**Transverse speed of sound, elastic constant C11, Young's modulus and longitudinal speed of sound of crystals that contain phosphorus**

Listed here are 11 crystals that contain phosphorus together with their transverse speed of sound, elastic constant C11, Young's modulus and longitudinal speed of sound. The values were computed with MACE-MPA-0 in MACE.

```
crystal      structure  transverse speed of sound (km/s)  C11 (GPa)  Young's modulus (GPa)  longitudinal speed of sound (km/s)
Ga8Sb3As3P2       P3m1                              2.43       92.6                  75.19                                 4.4
SrMgCuP2          P3m1                              2.98       90.2                  81.72                                 5.1
InTlP2             R3m                              1.89       95.3                  56.19                                 4.0
GaB2PN2          I-4m2                              4.57      312.5                 230.89                                 8.2
NbMnP2           P-3m1                              3.89      209.1                 229.62                                 6.7
AlGa2PN2          P3m1                              3.55      175.3                 144.16                                 6.4
Mg2PCl             R3m                              2.14       63.2                  23.57                                 4.7
B4PN3            P-43m                              5.70      309.0                 267.10                                10.6
In6Sb2P3N         P3m1                              1.68       75.8                  40.56                                 3.8
Ga4InP5            I-4                              3.13      125.0                 103.70                                 5.6
B5As2P3            R3m                              4.88      309.4                 236.22                                 8.6
```

The highest Young's modulus in the table is that of B4PN3, at 267.10 GPa, and the lowest is that of Mg2PCl, at 23.57 GPa. The data show that a higher Young's modulus is usually found alongside a higher transverse speed of sound. Mg2PCl and InTlP2 do not follow the tendency. The transverse speed of sound is 2.14 km/s for Mg2PCl and 1.89 km/s for InTlP2, so higher for Mg2PCl, while the Young's modulus of Mg2PCl (23.57 GPa) is lower than that of InTlP2 (56.19 GPa). The mean Young's modulus is 244.74 GPa among the 3 crystals that contain boron and 94.34 GPa among the remainder.